### Distance to the site's neighbours and change in volume per atom of point defects in crystals that contain hafnium

Below are 11 point defects in crystals that contain hafnium. The columns give their distance to the site's neighbours and change in volume per atom. These values come from PBEsol calculations in VASP.

```
crystal      crystal structure                      defect  mean distance to neighbours (Å)  change in volume (%)
Hf2Ge                   I4/mcm  Ti-doped, cell of 24 atoms                           3.1538                  -0.9
Hf4CoIr3Sb4              P-43m  Bi-doped, cell of 24 atoms                           2.9651                   0.7
Hf2ZnCuSi4               P-4m2  Ga-doped, cell of 32 atoms                           2.5579                   0.2
Zr2Hf2C3                   R3m                    8.33% Cl                           2.4766                   2.0
LiHf2BiO6                   R3  Cd-doped, cell of 40 atoms                           2.3903                   0.2
Hf2VN3                   P-3m1                    8.33% Zr                           2.2443                   0.2
Hf2Ti3CN4                 I4mm                      10% Zr                           2.2356                   0.2
ZrHf4N5                   R-3m   C-doped, cell of 30 atoms                           2.2319                   0.6
Zr4HfTi2N7                  Cm                     7.14% C                           2.2155                   0.6
Hf5SiN8                  F-43m                      10% Al                           2.1255                  -1.9
HfTi3O8                     Cm                    16.7% Sb                           1.9960                   2.7
```

Of all crystals here, HfTi3O8 with 16.7% Sb has the largest change in volume per atom. Its value is 2.7 %. The smallest change in volume per atom is that of Hf5SiN8 with 10% Al, at -1.9 %. In this table, the distance to the site's neighbours and the change in volume per atom show no clear relation.